For this table we took 11 crystals of space group P4/mmm and ran PBEsol calculations in Quantum ESPRESSO to get their maximum zone-centre phonon frequency without LO shift and formation energy.

```
crystal    max. phonon at Γ, no LO shift (cm⁻¹)  formation energy (eV/atom)
CsPbI2Br                                    100                      −1.242
K2IBr                                       137                      −1.734
TiAgIr2                                     226                      −0.306
TaNbW2                                      243                      −0.075
TaVRu2                                      248                      −0.274
AlCuIr2                                     323                      −0.354
TiTaNbAl5                                   333                      −0.342
K2NiCl4                                     370                      −1.424
TiNbCN                                      612                      −1.236
RbTlH2                                      707                       0.187
NaLiTa2O6                                   954                      −2.660
```

The formation energies and maximum zone-centre phonon frequencies without LO shift in the table did not line up in any clear way. RbTlH2 stood out with the highest formation energy of the set, 0.187 eV/atom, and NaLiTa2O6 with the lowest formation energy, −2.660 eV/atom. CsPbI2Br had a formation energy of −1.242 eV/atom and TiNbCN one of −1.236 eV/atom, nearly equal, yet the maximum zone-centre phonon frequency without LO shift of CsPbI2Br was 100 cm⁻¹ and that of TiNbCN was 612 cm⁻¹.